**Calculated band gaps for crystals that contain zinc**

We calculated the band gaps of 9 crystals that contain zinc with PBE, using CP2K 2026.2, and the results are collected in the table. The structures used here were not relaxed with the same method. They had been relaxed earlier with PBEsol. The column for mean atomic mass is determined by the formula alone, not by the calculations.

\begin{tabular}{lrrr}
\hline
crystal & structure & band gap (eV) & mean atomic mass (u) \\
\hline
Cu2ZnSnS4 & I-4 & 0.19 & 54.9 \\
Zn2InAgSe4 & I-42m & 0.50 & 83.7 \\
Zn3Ag3AsP2 & P-6 & 0.00 & 73.0 \\
Mg5ZnO6 & C2/m & 3.56 & 23.6 \\
K2ZnCdBi2 & P-6m2 & 0.00 & 112.3 \\
ZnAl4Ag2Pd & Amm2 & 0.00 & 61.9 \\
ZnPtAs2 & R3m & 0.00 & 102.6 \\
MgZn3O4 & Pm-3m & 1.17 & 35.6 \\
ZnAl2Se4 & spinel & 1.60 & 62.2 \\
\hline
\end{tabular}

ZnAl4Ag2Pd and ZnAl2Se4 have nearly the same mean atomic mass, 61.9 u and 62.2 u, yet their band gaps differ clearly: 0.00 eV against 1.60 eV. The mean atomic mass and the band gap tend to run against each other. Where the mean atomic mass is higher, the band gap is mostly smaller. The tendency does not always hold. For Zn2InAgSe4 the mean atomic mass is 83.7 u, for ZnAl4Ag2Pd it is 61.9 u. The band gap of Zn2InAgSe4 is 0.50 eV, which is larger than the 0.00 eV of ZnAl4Ag2Pd.